### Overview of crystals of three elements with calculated densities of states near the Fermi level

The table lists the densities of states near the Fermi level of 13 crystals of three elements, calculated with PBE in VASP. Unlike the other columns, the mean atomic mass requires no calculation beyond the formula.

| crystal | structure | mean atomic mass (u) | DOS within 0.2 eV of the Fermi level (states/eV per atom) |
|---|---|---|---|
| CoNiMo2 | Pmmm | 77 | 0.8 |
| TiAlNi6 | P4/mmm | 53 | 0.7 |
| Nb2VN3 | P-6m2 | 46 | 0.1 |
| TiAl2Co | I4/mmm | 40 | 0.8 |
| LuMnRh2 | Heusler | 109 | 0.5 |
| ZrSi3N4 | R-3m | 29 | 0.2 |
| Fe2PI | R-3m | 67 | 1.5 |
| MnCrAs2 | P-3m1 | 64 | 0.6 |
| GeSn4Pb3 | Pm | 146 | 0.2 |
| NiAs2S6 | P-31m | 45 | 0.9 |
| Ti2Ta3C5 | C2/m | 70 | 0.3 |
| TaNb4N5 | I4/mmm | 62 | 0.5 |
| SrZnH4 | P4/mmm | 26 | 0.1 |

We find no clear link between the density of states near the Fermi level and the mean atomic mass in this set. For the 3 crystals that contain nitrogen, the mean density of states near the Fermi level comes to 0.3 states/eV per atom. The remaining crystals average 0.6 states/eV per atom.